# Point defects in crystals that contain oxygen: maximum atomic spin moment and density of states near the Fermi level

This table covers 7 point defects in crystals that contain oxygen. Their maximum atomic spin moment and density of states near the Fermi level were calculated in VASP at the LDA level. All crystal structures used here come from an earlier relaxation with PBEsol.

| crystal | crystal structure | defect | max. spin moment of an atom (μB) | DOS within 0.4 eV of the Fermi level (states/eV per atom) |
|---|---|---|---|---|
| ScMnAsO | P4/nmm | Hf-doped, cell of 32 atoms | 1.567 | 0.4 |
| LiOsO3 | R-3c | Ni-doped, cell of 40 atoms | 0.001 | 0.6 |
| KLaTaFeO6 | P4mm | 16.7% N | 2.616 | 0.3 |
| Al2Co3GeO8 | Imm2 | Co vacancy (4-fold site), cell of 27 atoms | 2.232 | 0.4 |
| Mg6ZnCrO8 | P4/mmm | P-doped, cell of 32 atoms | 3.171 | 0.0 |
| NiAg2O2 | R-3m | 25% N | 0.241 | 0.4 |
| TaVO4 | Cmmm | 25% Cl | 2.090 | 0.5 |

In this set, the maximum atomic spin moment is largest for P-doped Mg6ZnCrO8 (3.171 μB) and smallest for Ni-doped LiOsO3 (0.001 μB). Broadly, a larger maximum atomic spin moment goes with a lower density of states near the Fermi level in this set. Compare TaVO4 with 25% Cl and NiAg2O2 with 25% N: TaVO4 with 25% Cl has the larger maximum atomic spin moment, 2.090 μB against 0.241 μB, yet its density of states near the Fermi level of 0.5 states/eV per atom is higher than the 0.4 states/eV per atom found for NiAg2O2 with 25% N.